### Films with (110) faces: minimum direct gap and ionisation energy

Calculated minimum direct gap and ionisation energy for 8 films with (110) faces follow. Method: LDA, program: GPAW.

| crystal | crystal structure | film | minimum direct gap (eV) | ionisation energy (eV) |
|---|---|---|---|---|
| CdO(110) | zinc blende | 14.2 Å | 0.3 | 6.0 |
| Ge(110) | I4/mmm | 12.2 Å, H-capped | 0.5 | 4.5 |
| InSb(110) | – | 11 Å, Sb at the surface | 0.6 | 4.7 |
| Sn(110) | diamond | 9.5 Å, H-capped | 0.6 | 4.6 |
| BP(110) | – | 8 Å, P at the surface | 1.0 | 5.8 |
| ZrSnS4(110) | Imma | 10.2 Å | 1.1 | 6.4 |
| SrO(110) | rock salt | 9.0 Å | 1.7 | 3.4 |
| SiC(110) | zinc blende | 4.6 Å, H-capped | 2.8 | 5.4 |

The table gives no clear connection between minimum direct gap and ionisation energy. Ionisation energy is highest for ZrSnS4(110), at 6.4 eV, and lowest for SrO(110), at 3.4 eV.